**Summary of effective electron mass, volume per atom and density for crystals that contain sodium**

Calculations with PBE+D3(BJ) in CP2K 2026.2 were carried out for 17 crystals that contain sodium, and the resulting effective electron mass, volume per atom and density are collected below. The mean atomic mass follows directly from the formula of each crystal and is not a calculated result.

| crystal | structure | electron mass (mₑ) | mean atomic mass (u) | volume per atom (Å³) | density (g/cm³) |
|---|---|---|---|---|---|
| Rb3Na2Br5 | I4/mmm | 0.374 | 70.19 | 36.0 | 3.24 |
| Na2Te | antifluorite | 0.215 | 57.86 | 31.0 | 3.10 |
| NaSbTe2 | R-3m | 0.132 | 99.99 | 30.9 | 5.38 |
| KNa2SbCl6 | P4/m | 0.243 | 41.95 | 30.8 | 2.26 |
| BaNa2S2 | P-3m1 | 0.283 | 49.49 | 26.9 | 3.06 |
| Na2Se | antifluorite | 0.233 | 41.65 | 25.2 | 2.74 |
| NaBCl4 | Cmcm | 0.479 | 29.27 | 23.3 | 2.09 |
| Na2S | antifluorite | 0.293 | 26.01 | 22.6 | 1.91 |
| NaIF2 | R-3m | 0.785 | 46.97 | 22.1 | 3.53 |
| Na2La2SeO3 | Imm2 | 0.383 | 56.35 | 21.5 | 4.35 |
| NaAgCl2 | R-3m | 0.350 | 50.44 | 21.5 | 3.89 |
| NaLaSO | P4/nmm | 0.396 | 52.49 | 19.5 | 4.46 |
| Na3PN2O6 | Imm2 | 2.356 | 18.66 | 14.2 | 2.17 |
| Na3SbO4 | I-43m | 0.397 | 31.84 | 13.5 | 3.90 |
| Na2LiN3O6 | Imm2 | 4.456 | 15.91 | 12.5 | 2.12 |
| NaMgF3 | cubic perovskite | 0.554 | 20.86 | 12.1 | 2.86 |
| NaLi2F3 | Immm | 0.709 | 15.64 | 9.7 | 2.68 |

Crystals with a larger volume per atom tend to have a smaller effective electron mass, though not without exceptions. An exception is seen for Rb3Na2Br5 and Na2Se: Rb3Na2Br5 has the larger volume per atom of the two (36.0 Å³ against 25.2 Å³), yet its effective electron mass is larger (0.374 mₑ against 0.233 mₑ). Likewise, the tendency is not followed by NaIF2 and Na3SbO4. A larger volume per atom is found for NaIF2 than for Na3SbO4 (22.1 Å³ and 13.5 Å³, respectively), while the effective electron mass of NaIF2, at 0.785 mₑ, is larger than that of Na3SbO4, at 0.397 mₑ. With one element moved down its group and the rest kept, the effective electron mass drops step by step (Na2S 0.293 mₑ, Na2Se 0.233 mₑ, Na2Te 0.215 mₑ). The largest effective electron mass in the table is found for Na2LiN3O6 (4.456 mₑ), the smallest for NaSbTe2 (0.132 mₑ).